### Computed defect formation energy and density of states near the Fermi level of selected point defects in crystals that contain arsenic

This table holds calculated defect formation energy and density of states near the Fermi level for 11 point defects in crystals that contain arsenic. The calculations used PBEsol as implemented in GPAW 26.7.0.

```
crystal    crystal structure                                       defect  defect formation energy (eV)  DOS within 0.4 eV of the Fermi level (states/eV per atom)
Nb2AsC              P6_3/mmc                 Nb vacancy, cell of 31 atoms                         3.474                                                       0.30
SbAs                     R3m             C interstitial, cell of 33 atoms                         3.380                                                       0.28
Ti4AlAsC2              P-6m2                 Al vacancy, cell of 31 atoms                         3.004                                                       0.59
LaOs4As12               Im-3          Os-on-As antisite, cell of 34 atoms                         2.724                                                       0.21
NaYAsBr               P4/mmm             Y interstitial, cell of 33 atoms                         2.274                                                       0.20
Al7GaAs8                C2/m   Al vacancy (site 4 of 4), cell of 31 atoms                         1.813                                                       0.38
CdSnAsP                  R3m                 Sn vacancy, cell of 27 atoms                         1.477                                                       0.28
BaPtAs                 P2_13                 Pt vacancy, cell of 23 atoms                         1.426                                                       0.45
Ga2SbAs                  R3m             H interstitial, cell of 33 atoms                         1.348                                                       0.11
TaSiAs                P4/nmm          As-on-Si antisite, cell of 24 atoms                         0.915                                                       0.26
BaCu4As2                R-3m  Cu vacancy (13-fold site), cell of 27 atoms                         0.244                                                       0.30
```

Range of the density of states near the Fermi level: from 0.11 states/eV per atom for the H interstitial in Ga2SbAs to 0.59 states/eV per atom for the Al vacancy in Ti4AlAsC2. In this set, the density of states near the Fermi level is no guide to the defect formation energy.